**Crystals that contain sulfur: minimum direct gaps**

For 9 crystals that contain sulfur, the minimum direct gaps are given in the following table. The values were obtained from calculations with TASK in VASP 6.6.1. A different method, rev-vdW-DF2, had been used to relax the crystal structures before these calculations were made. No calculation is needed for the mean atomic mass, since it follows from the formula of each crystal.

```
crystal    structure  mean atomic mass (u)  minimum direct gap (eV)
W2SeS3          P3m1                  90.5                      1.6
Au2C2SN2O         Pm                  61.8                      2.6
Mo2SeS3         P3m1                  61.2                      1.4
Zr2SeS3         P3m1                  59.6                      1.5
AsS             C2/c                  53.5                      2.3
Ag2C2SN2O         Pm                  39.5                      3.1
AlSiS           R-3m                  29.0                      2.9
Cu2C2SN2O         Pm                  28.4                      2.6
Li2C2SN2O         Pm                  14.2                      5.4
```

When the crystals are compared in pairs, the one with the larger minimum direct gap usually has the lower mean atomic mass. The trend does not hold everywhere. Compared with Mo2SeS3, W2SeS3 has a larger minimum direct gap (1.6 eV against 1.4 eV), but its mean atomic mass is higher (90.5 u against 61.2 u). Another exception is seen when Au2C2SN2O is compared with Zr2SeS3. Although the minimum direct gap of Au2C2SN2O is larger (2.6 eV versus 1.5 eV), the mean atomic mass of Au2C2SN2O is higher, with 61.8 u against 59.6 u.